We worked through 9 elemental crystals in GPAW 26.7.0, computing the density of states near the Fermi level and Fermi velocity of each with PBE+SOC, and the results went into the table below. The geometries came from an earlier relaxation with PBEsol.

<table>
<tr><th>crystal</th><th>structure</th><th>DOS within 0.2 eV of the Fermi level (states/eV per atom)</th><th>mean Fermi velocity (×10⁵ m/s)</th></tr>
<tr><td>W</td><td>bcc</td><td>0.43</td><td>7.88</td></tr>
<tr><td>Ag</td><td>fcc</td><td>0.27</td><td>14.22</td></tr>
<tr><td>Na</td><td>bcc</td><td>0.45</td><td>10.83</td></tr>
<tr><td>Pd</td><td>fcc</td><td>2.05</td><td>2.90</td></tr>
<tr><td>Cu</td><td>fcc</td><td>0.30</td><td>11.04</td></tr>
<tr><td>Ba</td><td>bcc</td><td>1.21</td><td>3.94</td></tr>
<tr><td>Au</td><td>fcc</td><td>0.30</td><td>12.70</td></tr>
<tr><td>Al</td><td>fcc</td><td>0.39</td><td>14.94</td></tr>
<tr><td>Sr</td><td>bcc</td><td>1.16</td><td>2.79</td></tr>
</table>

- The highest density of states near the Fermi level in the table belonged to Pd (2.05 states/eV per atom), and the lowest density of states near the Fermi level belonged to Ag (0.27 states/eV per atom).
- On the whole, density of states near the Fermi level and Fermi velocity pulled in opposite directions here. Where the density of states near the Fermi level was higher, the Fermi velocity was mostly lower.
- Take Al and Cu. Al had a higher density of states near the Fermi level (0.39 states/eV per atom vs. 0.30 states/eV per atom) but a higher Fermi velocity (14.94 ×10⁵ m/s vs. 11.04 ×10⁵ m/s), which went against the trend.